The table lists the density, elastic constant C12 and minimum optical phonon frequency of 14 crystals of space group P-3m1, calculated with PET-MAD-S 1.6 in UPET.

```
crystal     density (g/cm³)  C12 (GPa)  min. optical phonon at Γ (cm⁻¹)
ZnSn2Te3                6.5         38                              -52
Mg6Te5Se                4.7         26                               39
LiIn2Cu3                6.6         62                               41
YGe2Pb2                 7.5         27                               44
Rb4VGaF12               3.9         18                               46
Rb4NbGaF12              4.0         18                               46
Rb4TaGaF12              4.5         18                               47
La2CdPd4Pb              9.6         71                               48
Mg2CdBi2                6.7         44                               52
Ba2CaF6                 4.5         53                               61
BaCa2F6                 3.9         59                               78
In2CuAu                 9.9         78                               80
ScTaP2                  6.8         79                              105
Hf2TiC3                10.4        107                              108
```

The minimum optical phonon frequency is highest for Hf2TiC3 (108 cm⁻¹) and lowest for ZnSn2Te3 (-52 cm⁻¹). A higher minimum optical phonon frequency is, in most cases, accompanied by a higher elastic constant C12. The trend does not hold for Rb4VGaF12 and ZnSn2Te3. Although the minimum optical phonon frequency of Rb4VGaF12 is higher (46 cm⁻¹ compared with -52 cm⁻¹), its elastic constant C12 is lower, at 18 GPa against 38 GPa.

Where the table lists a negative phonon frequency, the frequency is imaginary, and the structure is unstable in the form considered.